Calculated lattice thermal conductivity at 300 K and band gap for crystals that contain boron

The table below lists the lattice thermal conductivity at 300 K and band gap of 9 crystals that contain boron, all calculated with r2SCAN in VASP 6.6.1.

| crystal | structure | lattice thermal conductivity at 300 K (W/(m K)) | band gap (eV) |
|---|---|---|---|
| AgBO2 | I-42d | 8 | 1.68 |
| AlBSbAs | R3m | 13 | 0.00 |
| Mg3BN3 | P4/mmm | 17 | 0.63 |
| AlGaB2N4 | R3m | 21 | 3.24 |
| Al3B2As3P2 | R3m | 23 | 0.78 |
| LiBO2 | I-42d | 32 | 8.08 |
| BAs | R-3m | 210 | 0.48 |
| BP | R-3m | 362 | 1.01 |
| BAs | zinc blende | 1416 | 1.38 |

Plotting band gap against lattice thermal conductivity at 300 K for this table would show a scatter without a clear trend. Of all the crystals listed, BAs (zinc blende) has the highest lattice thermal conductivity at 300 K, 1416 W/(m K), while AgBO2 has the lowest, 8 W/(m K).